Table of volume per atom and lattice parameter c for crystals of space group Pmn2_1 that contain sulfur

Listed here are 8 crystals of space group Pmn2_1 that contain sulfur and their volume per atom and lattice parameter c, each value calculated by the unnamed code with PBE.

```
crystal    volume per atom (Å³)  c (Å)
MgAu2SiS4                  23.4  6.446
MgAg2SiS4                  22.1  6.573
Cu2HgSnS4                  22.0  6.507
ScCuS2                     21.1  5.529
MgCu2SiS4                  19.1  6.214
AlCuS2                     19.0  5.322
FeTeS                      17.4  5.858
PbSO4                      15.8  5.054
```

Crystals with a larger volume per atom mostly have a larger lattice parameter c, with some exceptions. One exception: the volume per atom of MgAu2SiS4 is larger than that of MgAg2SiS4, 23.4 Å³ against 22.1 Å³, yet its lattice parameter c, 6.446 Å, is smaller than 6.573 Å. Series with one element going down its group: MgCu2SiS4 6.214 Å, MgAg2SiS4 6.573 Å, MgAu2SiS4 6.446 Å. Lattice parameter c goes up and down. Of all entries, MgAg2SiS4 has the largest lattice parameter c, 6.573 Å, and PbSO4 the smallest lattice parameter c, 5.054 Å.